# Ionisation energy, band gap, electron affinity and surface energy across films that contain bismuth

Table entries give the ionisation energy, band gap, electron affinity and surface energy for 9 films that contain bismuth. These values come from PBEsol calculations carried out in GPAW 26.7.0.

```
crystal,crystal structure,film,ionisation energy (eV),band gap (eV),electron affinity (eV),surface energy (J/m²)
BiSeCl(001),Pnma,7.5 Å,5.941,1.74,4.20,0.10
AlGa2Bi3(100),I-4m2,4.5 Å,4.530,0.69,3.83,0.38
BiSbSe3(010),Cc,11.2 Å,4.953,0.86,4.09,0.16
BaAgBi(11-20),P6_3/mmc,4.9 Å,3.684,0.80,2.88,0.64
Bi2O3(010),P2_1/c,4.0 Å,5.355,3.09,2.27,0.26
Tl2BiSbSe4(010),C2/m,8.4 Å,4.657,1.03,3.62,0.31
AlGa4Bi5(100),Imm2,9.0 Å,4.147,0.19,3.95,0.42
BiSI(010),Pnma,4.2 Å,6.446,2.28,4.17,0.22
Bi3SbTe3Se3(010),Cm,8.5 Å,4.858,0.74,4.11,0.42
```

- The band gap ranges from 0.19 eV for AlGa4Bi5(100) to 3.09 eV for Bi2O3(010).
- In general, the band gap rises with the ionisation energy, though not in every case.
- AlGa2Bi3(100) and BaAgBi(11-20) run against this tendency. AlGa2Bi3(100) has the higher ionisation energy (4.530 eV against 3.684 eV), yet its band gap is smaller (0.69 eV against 0.80 eV).